### Crystals of space group P1: Poisson's ratio and lattice parameter c

Each row gives Poisson's ratio and lattice parameter c for one of 6 crystals of space group P1. The numbers were calculated with HSE06, using the unnamed code.

```json
[
  {"crystal": "Ga2CuAgTeSe3", "Poisson's ratio": 0.313, "c (Å)": 7.011},
  {"crystal": "ZnGa2CdCu2S6", "Poisson's ratio": 0.309, "c (Å)": 6.686},
  {"crystal": "TiGe3N4O2", "Poisson's ratio": 0.253, "c (Å)": 5.616},
  {"crystal": "Ga2CuAgTe3Se", "Poisson's ratio": 0.303, "c (Å)": 7.308},
  {"crystal": "Ti3GeN4O2", "Poisson's ratio": 0.343, "c (Å)": 5.801},
  {"crystal": "Zn3Be3Te4Se2", "Poisson's ratio": 0.258, "c (Å)": 7.049}
]
```

In these crystals, Poisson's ratio and lattice parameter c do not appear to be related in any clear way. The highest Poisson's ratio in the table belongs to Ti3GeN4O2, at 0.343. The lowest belongs to TiGe3N4O2, at 0.253. These results say nothing about whether each crystal can actually be made. Some are known only from calculations.